Using VASP 6.6.1 with PBEsol, the transverse speed of sound and basal-plane lattice thermal conductivity at 300 K were calculated for each of 8 crystals of space group P3m1, and the table records the results.

```
crystal      transverse speed of sound (km/s)  basal-plane lattice thermal conductivity at 300 K (W/(m K))
Al2GaN3                                 5.184                                                          157
AlGaBP3                                 4.331                                                           31
MgZnO2                                  3.181                                                           46
AlIn3N4                                 3.132                                                           63
InBSbP                                  2.969                                                           38
Al3Ga3Sb5As                             2.494                                                           22
BeHgS2                                  2.227                                                            3
ZnCd2Te3                                1.677                                                            5
```

The table showed a tendency for the transverse speed of sound to be higher in crystals whose basal-plane lattice thermal conductivity at 300 K was higher. One exception was AlIn3N4. Its basal-plane lattice thermal conductivity at 300 K of 63 W/(m K) was higher than the 31 W/(m K) of AlGaBP3, but its transverse speed of sound of 3.132 km/s was lower than the 4.331 km/s of AlGaBP3. The 3 crystals that contain gallium had a mean transverse speed of sound of 4.003 km/s, against 2.637 km/s for the rest.